For 15 point defects in crystals that contain aluminium I computed the substitution energy and distance to the site's neighbours with MACE-MPA-0 in MACE. The table gives the results.

| crystal | crystal structure | defect | substitution energy (eV) | mean distance to neighbours (Å) |
|---|---|---|---|---|
| ScAl2InN4 | Pm | Ge-doped, cell of 32 atoms | 3.934 | 2.4202 |
| Cs2AlAgCl6 | Fm-3m | Ge-doped, cell of 40 atoms | 2.466 | 2.6489 |
| Li2Al3AgO6 | C2/m | Si-doped, cell of 36 atoms | 2.054 | 1.8338 |
| Al2SbAs | P3m1 | Sn-doped, cell of 36 atoms | 1.418 | 2.6849 |
| AlAg6Bi | Pmm2 | Si-doped, cell of 32 atoms | 0.952 | 2.9538 |
| AlGa3Sb2As2 | P-4m2 | Be-doped, cell of 32 atoms | 0.495 | 2.4724 |
| TiTaAl12Mo2 | I4/mmm | Ga-doped, cell of 32 atoms | 0.312 | 2.7698 |
| ZrAl3 | I4/mmm | Ga-doped, cell of 32 atoms | -0.014 | 2.9033 |
| Al2GePbI2 | – | In-doped, sheet, cell of 24 atoms | -0.029 | 3.0330 |
| LaAl3Au | I4mm | Pd-doped, cell of 25 atoms | -0.351 | 2.4921 |
| Al3In2AsP4 | R3m | Mg-doped, cell of 40 atoms | -0.588 | 2.4979 |
| Al | I4/mmm | V-doped, cell of 36 atoms | -0.664 | 2.7864 |
| AlGaBi2 | Cm | P-doped, cell of 24 atoms | -0.710 | 2.4442 |
| Ga3AlN4 | Pm | Si-doped, cell of 32 atoms | -1.234 | 1.7905 |
| YSc3AlN5 | Cm | O-doped, cell of 30 atoms | -3.470 | 2.3275 |

There is no clear pattern connecting the distance to the site's neighbours with the substitution energy in these data. Taking the 3 crystals that contain nitrogen separately, I get a mean distance to the site's neighbours of 2.1794 Å. The other crystals average 2.6267 Å. The largest distance to the site's neighbours I found is that of In-doped Al2GePbI2 (3.0330 Å). The smallest distance to the site's neighbours is that of Si-doped Ga3AlN4 (1.7905 Å).

Defect energies here are for neutral defects, with atoms exchanged with the pure elements.